### Point defects in crystals that contain lithium compared by defect formation energy and density of states near the Fermi level

The table lists the defect formation energy and density of states near the Fermi level of 12 point defects in crystals that contain lithium, calculated with PBEsol in VASP.

```
crystal     crystal structure                                                                  defect  defect formation energy (eV)  DOS within 0.4 eV of the Fermi level (states/eV per atom)
LiCo2                P6_3/mmc                       Li-on-Co antisite (site 1 of 2), cell of 36 atoms                          0.75                                                      0.988
LiCoAs                 P4/nmm                                     As-on-Co antisite, cell of 24 atoms                          1.67                                                      0.585
LiYCu4                  F-43m                                            Cu vacancy, cell of 23 atoms                          1.21                                                      0.517
Li                       R-3m                                       Li interstitial, cell of 49 atoms                          0.64                                                      0.444
Li3Ag                   Fm-3m                      Ag-on-Li antisite (next to 8 Li), cell of 32 atoms                          0.29                                                      0.366
Li2GaRh                 F-43m                    Li vacancy (next to 4 Li and 4 Rh), cell of 31 atoms                          1.25                                                      0.330
LiHg3                P6_3/mmc  Li vacancy, +1.2% biaxial strain in the (0001) plane, cell of 23 atoms                          0.14                                                      0.297
Li2CdAu               Heusler                                     Au-on-Li antisite, cell of 32 atoms                          0.17                                                      0.276
CaLi2ZrAs4               P4mm                                     As-on-Li antisite, cell of 32 atoms                          1.38                                                      0.262
Li3Ga2                   R-3m                                     Li-on-Ga antisite, cell of 35 atoms                          1.30                                                      0.216
LiAl                    Fd-3m                                            Al vacancy, cell of 31 atoms                          0.86                                                      0.192
Li2AuP               P6_3/mmc  Au vacancy, +1.2% biaxial strain in the (0001) plane, cell of 71 atoms                          0.77                                                      0.086
```

Defect formation energy and density of states near the Fermi level do not appear to be linked in any clear way here. The As-on-Co antisite in LiCoAs has the highest defect formation energy in the table (1.67 eV), and the Li vacancy in LiHg3 has the lowest defect formation energy (0.14 eV).

All defects are treated as neutral. Their energies refer to exchange of atoms with the pure elements.